**Minimum direct gap, mean nearest-neighbour distance and formation energy of crystals that contain indium**

This table gives minimum direct gap, mean nearest-neighbour distance and formation energy for 8 crystals that contain indium. The values are not measured. They were calculated with r2SCAN, using VASP 6.6.1. Calculations of this kind do not show whether all of these crystals can be made. Some of them exist only on paper.

```
crystal      structure  minimum direct gap (eV)  mean nearest-neighbour distance (Å)  formation energy (eV/atom)
AlGaIn4Sb6          Pm                    0.188                                 2.74                     -0.2321
GaIn3N4          P-4m2                    0.195                                 2.09                     -0.2161
GaIn3Te2Se2       F222                    0.277                                 2.89                     -0.3948
AlGa4InSb6          Cm                    0.286                                 2.67                     -0.2245
Ga2InSbP2         Imm2                    0.409                                 2.44                     -0.3212
Al2InN3           P3m1                    1.591                                 1.92                     -1.0359
Y3InN4            R-3m                    1.860                                 2.41                     -1.5138
Al5InN6           P2/m                    4.388                                 2.03                     -1.1271
```

Among these crystals, the formation energy ranges from -1.5138 eV/atom for Y3InN4 to -0.2161 eV/atom for GaIn3N4. In general, the minimum direct gap is smaller where the formation energy is higher, although there are exceptions. The tendency does not hold for GaIn3N4 and AlGaIn4Sb6. For GaIn3N4, the formation energy is -0.2161 eV/atom and the minimum direct gap is 0.195 eV. For AlGaIn4Sb6, they are -0.2321 eV/atom and 0.188 eV. So GaIn3N4 has the higher formation energy but the larger minimum direct gap. For the 5 crystals that contain gallium, the mean formation energy is -0.2777 eV/atom, compared with -1.2256 eV/atom for the others.